Crystals of two elements: Fermi velocity and volume per atom

The table lists the Fermi velocity and volume per atom of 11 crystals of two elements, calculated with LDA in SIESTA.

| crystal | structure | mean Fermi velocity (×10⁵ m/s) | volume per atom (Å³) |
|---|---|---|---|
| TiSi | CsCl type | 2.61 | 14.4 |
| TiCu | WC type | 3.14 | 13.2 |
| V2B | CdI2 type | 3.22 | 10.8 |
| TiAl2 | Immm | 3.26 | 15.6 |
| Hf2Ag | I4/mmm | 5.00 | 19.1 |
| NbS | NiAs type | 5.27 | 15.0 |
| ScGe | rock salt | 5.35 | 19.7 |
| SiPb3 | P-4m2 | 6.44 | 34.7 |
| Ta3W | Fm-3m | 6.70 | 16.6 |
| AuPt | WC type | 7.35 | 15.8 |
| AsS | rock salt | 12.44 | 18.5 |

As a tendency, the Fermi velocity is higher where the volume per atom is larger. The tendency does not hold for Hf2Ag against AuPt. With a volume per atom of 19.1 Å³ against 15.8 Å³, Hf2Ag still has a Fermi velocity of 5.00 ×10⁵ m/s, which is lower than the 7.35 ×10⁵ m/s of AuPt. SiPb3 has the largest volume per atom in the table, 34.7 Å³. V2B has the smallest volume per atom, 10.8 Å³.